This table holds calculated surface energy and band gap for 15 films with (11-20) faces that contain arsenic, obtained with PBEsol in Quantum ESPRESSO.

| crystal | crystal structure | film | surface energy (J/m²) | band gap (eV) |
|---|---|---|---|---|
| AlGaAsN(11-20) | P3m1 | 3.5 Å | 0.22 | 2.19 |
| GaInAsN(11-20) | P3m1 | 3.7 Å | 0.50 | 1.76 |
| ZnAlAsSe(11-20) | R3m | 4.0 Å | 0.51 | 2.40 |
| BaSrHgAs2(11-20) | P3m1 | 4.6 Å | 0.51 | 0.74 |
| Al3Ga2Sb4As(11-20) | R3m | 8.6 Å | 0.59 | 0.67 |
| AlGa2As2P(11-20) | P3m1 | 4.0 Å | 0.63 | 1.72 |
| CaZn2SbAs(11-20) | P3m1 | 6.4 Å | 0.63 | 0.60 |
| Ga2InAs2P(11-20) | P3m1 | 6.1 Å | 0.65 | 0.36 |
| Al2In3As3P2(11-20) | R3m | 8.3 Å | 0.67 | 1.21 |
| In2AsP(11-20) | R-3m | 9.8 Å | 0.71 | 0.00 |
| Al4SbAs2P(11-20) | R3m | 10.2 Å | 0.71 | 0.39 |
| Al2GaAsP2(11-20) | P3m1 | 3.9 Å | 0.71 | 1.93 |
| GaBSbAs(11-20) | R3m | 7.7 Å | 0.79 | 0.55 |
| PdAs2O6(11-20) | P-31m | 9.8 Å | 0.94 | 0.19 |
| HfAs(11-20) | P6_3/mmc | 5.6 Å | 1.69 | 0.00 |

- Where the band gap was larger, the surface energy was usually lower.
- Al2GaAsP2(11-20) and Al3Ga2Sb4As(11-20) went against this. Al2GaAsP2(11-20) had the larger band gap, 1.93 eV against 0.67 eV, but its surface energy, 0.71 J/m², was higher than the 0.59 J/m² of Al3Ga2Sb4As(11-20).
- Another pair that did not follow the tendency was Al2In3As3P2(11-20) and CaZn2SbAs(11-20). Al2In3As3P2(11-20) had the larger band gap (1.21 eV versus 0.60 eV), but its surface energy was higher, at 0.67 J/m² against 0.63 J/m².
- Of all entries, the surface energy was highest for HfAs(11-20) (1.69 J/m²) and lowest for AlGaAsN(11-20) (0.22 J/m²).